**Minimum direct gap, elastic constant C12, elastic constant C33 and longitudinal speed of sound for crystals of four elements**

The table lists the minimum direct gap, elastic constant C12, elastic constant C33 and longitudinal speed of sound of 13 crystals of four elements. All values were calculated with PBEsol in VASP.

| crystal | structure | minimum direct gap (eV) | C12 (GPa) | C33 (GPa) | longitudinal speed of sound (km/s) |
|---|---|---|---|---|---|
| LaScAl2O6 | P-3m1 | 3.89 | 127.1 | 279.59 | 7.570 |
| Mg6WTeO12 | R-3 | 3.47 | 92.0 | 209.85 | 6.798 |
| Sc2Al3InN6 | P-3m1 | 1.90 | 129.3 | 497.84 | 9.149 |
| Zn2BeSe2S | P3m1 | 1.88 | 49.4 | 148.02 | 5.018 |
| BaBiAsO6 | P312 | 1.80 | 97.4 | 107.06 | 4.802 |
| BaSrNF | R3m | 1.51 | 36.9 | 76.84 | 4.070 |
| Ti2Pt2SiGe | P-4m2 | 0.90 | 98.9 | 235.00 | 5.272 |
| Li2Cu2TeSe | P4mm | 0.82 | 7.7 | 72.29 | 3.676 |
| MgCd3Se2S2 | R3m | 0.82 | 43.9 | 87.79 | 4.056 |
| LiIn2AgTe4 | I-4 | 0.81 | 27.9 | 44.99 | 3.025 |
| ZnCd2HgS4 | P-4m2 | 0.66 | 38.9 | 81.78 | 4.085 |
| AlB2AsP2 | I-4m2 | 0.55 | 31.5 | 247.80 | 8.390 |
| AlGa3SbP3 | R3m | 0.43 | 46.6 | 146.71 | 5.598 |

- The longitudinal speed of sound is highest for Sc2Al3InN6 and lowest for LiIn2AgTe4. The two values are 9.149 km/s and 3.025 km/s.
- In most cases, where the longitudinal speed of sound is higher, the elastic constant C33 is higher.
- Not all pairs follow the trend. Mg6WTeO12 has a higher longitudinal speed of sound than Ti2Pt2SiGe (6.798 km/s vs. 5.272 km/s). Its elastic constant C33 is lower, though: 209.85 GPa vs. 235.00 GPa.
- Group 1: the 4 crystals that contain aluminium, mean longitudinal speed of sound 7.677 km/s. Group 2: all others, mean longitudinal speed of sound 4.534 km/s.

These results say nothing about whether each crystal can be made. Some of the crystals are only known on paper.